Table of volume per atom and density for crystals of space group R3m

For 11 crystals of space group R3m, the table gives the volume per atom and density as calculated with CHGNet 0.3.0 in the chgnet package. The mean atomic mass is not a result of the calculations. It follows directly from the formula.

| crystal | mean atomic mass (u) | volume per atom (Å³) | density (g/cm³) |
|---|---|---|---|
| Si7Ge | 34 | 20.797 | 2.687 |
| Al3InSb4 | 85 | 31.418 | 4.511 |
| Ga2O3 | 37 | 10.684 | 5.826 |
| AlGa3In3Sb7 | 102 | 32.640 | 5.207 |
| ZnSe | 72 | 23.684 | 5.060 |
| Sc2O3 | 28 | 12.542 | 3.652 |
| In2O3 | 56 | 14.071 | 6.553 |
| Ga4As3N | 65 | 20.465 | 5.250 |
| ZrTaSiN | 79 | 14.598 | 8.937 |
| TaNb3Co8 | 78 | 12.776 | 10.085 |
| Al2O3 | 20 | 9.287 | 3.646 |

In most cases, a crystal with a higher mean atomic mass also has a larger volume per atom. Compare TaNb3Co8 with Si7Ge. The mean atomic mass of TaNb3Co8 is higher (78 u against 34 u), while its volume per atom is smaller (12.776 Å³ against 20.797 Å³). Grouping the crystals helps here: the 4 that contain oxygen have a mean volume per atom of 11.646 Å³, the rest a mean of 22.340 Å³. The volume per atom ranges from 9.287 Å³ for Al2O3 to 32.640 Å³ for AlGa3In3Sb7. The series Al2O3 9.287 Å³, Ga2O3 10.684 Å³, In2O3 14.071 Å³ replaces one element by the next in its group, and each step raises the volume per atom.